This report covers 13 crystals that contain nitrogen. Their mean nearest-neighbour distance and maximum zone-centre phonon frequency without LO shift were obtained from PBE+D3(BJ) calculations carried out with VASP 6.6.1.

| crystal | structure | mean nearest-neighbour distance (Å) | max. phonon at Γ, no LO shift (cm⁻¹) |
|---|---|---|---|
| Ca2N | R-3m | 2.412 | 408.38 |
| Zn2NCl | R3m | 2.053 | 584.02 |
| Ti2IBrN2 | Pmm2 | 2.238 | 627.38 |
| ZrTiI2N2 | Pmm2 | 2.336 | 653.23 |
| AlGaPN | P3m1 | 2.046 | 700.99 |
| BN | zinc blende | 1.562 | 1046.99 |
| SnPN3 | Amm2 | 1.727 | 1066.90 |
| GaB3P2N2 | Imm2 | 1.705 | 1204.99 |
| AlB3N4 | Imm2 | 1.499 | 1525.21 |
| B4PN3 | Imm2 | 1.513 | 1530.52 |
| InB3N4 | Pmm2 | 1.509 | 1570.22 |
| B4PN3 | P-6m2 | 1.571 | 1659.39 |
| LiH2N | Pccn | 1.287 | 3357.63 |

If you compare two crystals from the table, the one with the larger mean nearest-neighbour distance usually has the lower maximum zone-centre phonon frequency without LO shift. An example that breaks the trend is B4PN3 (P-6m2), which has a larger mean nearest-neighbour distance than AlB3N4 (1.571 Å and 1.499 Å) but a maximum zone-centre phonon frequency without LO shift that is higher (1659.39 cm⁻¹ and 1525.21 cm⁻¹). Likewise, ZrTiI2N2 has a larger mean nearest-neighbour distance than Zn2NCl (2.336 Å and 2.053 Å), whereas its maximum zone-centre phonon frequency without LO shift, 653.23 cm⁻¹, is higher than the 584.02 cm⁻¹ of Zn2NCl. The mean nearest-neighbour distance spans the range from 1.287 Å for LiH2N to 2.412 Å for Ca2N.